Below are 8 point defects in crystals that contain potassium. For each, outward shift of the neighbours, gap between filled and empty levels, defect formation energy and maximum shift of a host atom were calculated with LDA, using VASP 6.6.1.

```
crystal	crystal structure	defect	mean outward shift of neighbours (Å)	gap between filled and empty levels (eV)	defect formation energy (eV)	max. shift of a host atom (Å)
KLaTi2O6	P4/mmm	K vacancy, cell of 39 atoms	0.04	0.0	4.6	0.0
K2TaNbO6	P4/mmm	O vacancy (next to 2 Ta), cell of 29 atoms	0.15	0.0	6.2	0.2
KMgSb	P4/nmm	Mg vacancy, cell of 23 atoms	0.00	0.0	2.5	0.1
KLiMnO2	C2/m	Li vacancy, cell of 29 atoms	0.22	0.0	1.3	0.4
K2Se	antifluorite	Se vacancy, cell of 23 atoms	0.08	0.6	3.9	0.1
RbKSn2O3	R-3m	K-on-Rb antisite, cell of 28 atoms	-0.07	0.9	0.0	0.1
CsKO	half-Heusler	K-on-Cs antisite, cell of 48 atoms	-0.18	1.7	-0.2	0.2
RbKIBr	R3m	Br-on-I antisite, cell of 28 atoms	-0.12	3.7	-0.4	0.1
```

Where the gap between filled and empty levels is larger, the defect formation energy is mostly lower. Compare the Se vacancy in K2Se and the Li vacancy in KLiMnO2. For the Se vacancy in K2Se, the gap between filled and empty levels is 0.6 eV, for the Li vacancy in KLiMnO2 it is 0.0 eV. So the gap between filled and empty levels of the Se vacancy in K2Se is larger. But the defect formation energy of the Se vacancy in K2Se, 3.9 eV, is higher than that of the Li vacancy in KLiMnO2, 1.3 eV.

The defects are neutral. Their energies are for atoms exchanged with the pure elements.